# Crystals that contain tantalum: calculated minimum direct gap, formation energy and effective hole mass

All values of minimum direct gap, formation energy and effective hole mass in the table refer to 11 crystals that contain tantalum and were computed with GPAW 26.7.0 at the PBEsol level.

| crystal | structure | minimum direct gap (eV) | formation energy (eV/atom) | hole mass (mₑ) |
|---|---|---|---|---|
| TaInN2O | C2/m | 0.67 | -0.963 | 0.391 |
| LiTaS2 | P6_3/mmc | 1.67 | -1.130 | 0.612 |
| TaSbO4 | Cmmm | 0.80 | -2.067 | 1.257 |
| TaAlO4 | Cmmm | 1.82 | -2.918 | 1.635 |
| CaTa2O6 | P4_2/mnm | 2.65 | -2.989 | 2.470 |
| MgZrTa2O8 | P2 | 3.81 | -3.056 | 2.144 |
| MgHfTa2O8 | P2 | 3.90 | -3.062 | 2.206 |
| CaZrTa2O8 | C2 | 3.66 | -3.122 | 1.903 |
| YTaO4 | I-4m2 | 3.01 | -3.246 | 2.885 |
| LuScTa2O8 | P2 | 4.05 | -3.248 | 2.054 |
| Y2TaNbO8 | P2 | 3.79 | -3.308 | 1.764 |

Among the crystals in the table, LuScTa2O8 has the largest minimum direct gap (4.05 eV), whereas TaInN2O has the smallest (0.67 eV). The minimum direct gap tends to decrease as the formation energy increases, so that crystals whose formation energy is higher mostly show a smaller minimum direct gap. Not all pairs follow the trend. For MgZrTa2O8, the formation energy is higher than for YTaO4 (-3.056 eV/atom against -3.246 eV/atom), while the minimum direct gap of MgZrTa2O8 (3.81 eV) is larger than that of YTaO4 (3.01 eV).